Below are 8 crystals that contain chlorine with their band gaps. The values come from calculations with HSE06@PBE, run in GPAW. Before these calculations, all crystal structures had been relaxed with PBE+D3(BJ). The mean atomic mass is fixed by the formula. It is not an output of the calculations.

| crystal | mean atomic mass (u) | band gap (eV) |
|---|---|---|
| BiCl3 (P-31m) | 79 | 3.9 |
| Zn2GeP2Cl2 (C2) | 48 | 0.9 |
| CaCl2 (CdI2 type) | 37 | 6.9 |
| BeCl2 (CdI2 type) | 27 | 7.2 |
| BiTeCl (P6_3mc) | 124 | 1.7 |
| GaSbI3Cl3 (P3) | 85 | 2.5 |
| BiCl3 (P-3) | 79 | 4.1 |
| Sb2PI2Cl (Pmc2_1) | 94 | 0.9 |

In general, the larger the band gap, the lower the mean atomic mass. An exception is GaSbI3Cl3. It has a larger band gap than Zn2GeP2Cl2 (2.5 eV and 0.9 eV), yet a higher mean atomic mass (85 u and 48 u).

Not all of these crystals may be possible to make. The calculations do not show this. Some are known only on paper.